### Energy above the bulk, band gap, mean nearest-neighbour distance and layer spacing for a set of sheets that contain bismuth

Calculations with rev-vdW-DF2 in VASP 6.6.1 have given us the energy above the bulk, band gap, mean nearest-neighbour distance and layer spacing of 11 sheets that contain bismuth, which are set out in the table below.

| crystal | form | energy above the bulk (J/m²) | band gap (eV) | mean nearest-neighbour distance (Å) | layer spacing (Å) |
|---|---|---|---|---|---|
| In2BiAs | 2 layers | 0.67 | 0.00 | 2.89 | 4.980 |
| GeBi2Se4 | 2 layers | 0.42 | 0.00 | 2.84 | 13.224 |
| GeSnBi4Se8 | 2 layers | 0.38 | 0.00 | 2.84 | 13.308 |
| NbBiCl | 4 layers | 0.30 | 0.00 | 2.71 | 7.687 |
| BiSb5Te7Se2 | 2 layers | 0.33 | 0.32 | 2.99 | 10.155 |
| BiSbTe3 | 3 layers | 0.37 | 0.34 | 3.08 | 10.227 |
| Ge2Bi2Se5 | 2 layers | 0.31 | 0.42 | 2.85 | 16.261 |
| Bi2Te2Se | 2 layers | 0.38 | 0.52 | 3.04 | 10.037 |
| Ge2BiSbS5 | 2 layers | 0.30 | 0.56 | 2.71 | 15.551 |
| Bi2S3 | 3 layers | 0.30 | 0.65 | 2.79 | 9.250 |
| MnBi2S4 | 2 layers | 0.29 | 0.86 | 2.67 | 12.363 |

As the band gap becomes larger, the energy above the bulk generally becomes lower, though a few crystals may depart from this pattern. This tendency does not hold everywhere. Bi2Te2Se has a larger band gap than NbBiCl (0.52 eV against 0.00 eV), yet its energy above the bulk of 0.38 J/m² is higher than the 0.30 J/m² of NbBiCl.

Taking the mean energy above the bulk separately, we obtain 0.30 J/m² for the 3 crystals that contain sulfur and 0.40 J/m² for all others. The highest energy above the bulk in the table belongs to In2BiAs (0.67 J/m²), and the lowest to MnBi2S4 (0.29 J/m²).